Films that contain chlorine: calculated band gap, ionisation energy and electron affinity

This memo covers 6 films that contain chlorine. Their band gap, ionisation energy and electron affinity come from r2SCAN+D4 calculations run in VASP 6.6.1 and are given in the table that follows. Keep in mind that the geometries come from an earlier relaxation with PBEsol.

```
crystal         crystal structure                     film  band gap (eV)  ionisation energy (eV)  electron affinity (eV)
BaCl2(001)                      –   9 Å, Cl at the surface          6.016                    7.18                   1.165
LaCl3(0001)                P6_3/m                    4.3 Å          5.423                    8.66                   3.233
Ba2ICl3(001)                    –    9 Å, I at the surface          4.785                    6.73                   1.940
Mg3H2Cl4(100)              I4/mmm                   14.6 Å          4.519                    7.76                   3.239
Sr4H7Cl(001)                    –  14 Å, Cl at the surface          3.727                    5.85                   2.121
Sr2CN2Cl2(010)               C2/m                    6.3 Å          3.603                    4.75                   1.145
```

The table shows a positive tendency between ionisation energy and band gap. A higher ionisation energy mostly comes with a larger band gap. A counterexample: LaCl3(0001) (ionisation energy 8.66 eV, band gap 5.423 eV) and BaCl2(001) (ionisation energy 7.18 eV, band gap 6.016 eV). The ionisation energy of LaCl3(0001) is higher, yet its band gap is smaller. The band gap spans a range from 3.603 eV for Sr2CN2Cl2(010) up to 6.016 eV for BaCl2(001).